# Crystals that contain nitrogen, calculated Fermi velocity, formation energy and density of states near the Fermi level

The table lists the Fermi velocity, formation energy and density of states near the Fermi level of 9 crystals that contain nitrogen, calculated with PBE in SIESTA. The column of mean atomic mass follows from composition alone.

| crystal | mean Fermi velocity (×10⁵ m/s) | formation energy (eV/atom) | DOS within 0.2 eV of the Fermi level (states/eV per atom) | mean atomic mass (u) |
|---|---|---|---|---|
| Sc2CN (P4/mmm) | 5.229 | -1.183 | 0.441 | 28.98 |
| TiCrN2 (P4/mmm) | 5.556 | -1.318 | 0.338 | 31.97 |
| VMoN2 (P-3m1) | 4.847 | -0.944 | 0.485 | 43.73 |
| Al2TeN (R-3m) | 7.813 | -0.070 | 0.316 | 48.89 |
| TaNiN2 (P-6m2) | 1.689 | -0.399 | 0.845 | 66.91 |
| ZrHfN2 (R3m) | 6.286 | -1.651 | 0.342 | 74.43 |
| TaMoN2 (P-3m1) | 6.075 | -0.867 | 0.404 | 76.23 |
| In2TeN (R-3m) | 6.868 | 0.214 | 0.397 | 92.81 |
| Hf2CN (P4/mmm) | 9.021 | -1.532 | 0.220 | 95.75 |

Where the density of states near the Fermi level is higher, the Fermi velocity is usually lower. The tendency does not hold for In2TeN and TiCrN2. The density of states near the Fermi level of In2TeN is higher, 0.397 states/eV per atom against 0.338 states/eV per atom, but its Fermi velocity, 6.868 ×10⁵ m/s, is higher than that of TiCrN2, 5.556 ×10⁵ m/s.